Here are 12 crystals that contain zinc with their minimum direct gaps. The values were calculated with PW91, using Quantum ESPRESSO. The crystal structures themselves had been relaxed beforehand with a different method, PBEsol. Unlike the other columns, the mean atomic mass is simply worked out from the formula and is not a computed result.

```
crystal,structure,mean atomic mass (u),minimum direct gap (eV)
Zn3Cd2Te5,R3m,106,0.81
Zn3Cd2S5,R3m,58,1.44
ZnIn2O4,spinel,51,1.36
Zn7Se3S4,R3m,59,1.41
TiZn2SnO6,R3,39,2.98
ScZnAlO4,R3m,29,3.32
Zn3HgS4,P3m1,66,0.87
Zn3CdS4,P3m1,55,1.60
ZnAl2O4,spinel,26,4.10
Zn5TeSe3S,Imm2,72,1.10
Zn8SeS7,P3m1,52,1.65
ZnSe,zinc blende,72,1.33
```

The minimum direct gap is largest for ZnAl2O4 (4.10 eV) and smallest for Zn3Cd2Te5 (0.81 eV). There is a tendency for a higher mean atomic mass to go with a smaller minimum direct gap. It is a tendency, not a strict rule. Compare Zn3Cd2S5 with ZnIn2O4: the mean atomic mass is 58 u for Zn3Cd2S5 and 51 u for ZnIn2O4, so Zn3Cd2S5 has the higher mean atomic mass. Even so, its minimum direct gap of 1.44 eV is larger than the 1.36 eV of ZnIn2O4. Averaged over the 4 crystals that contain oxygen, the minimum direct gap is 2.94 eV. For the remaining crystals the mean is 1.28 eV.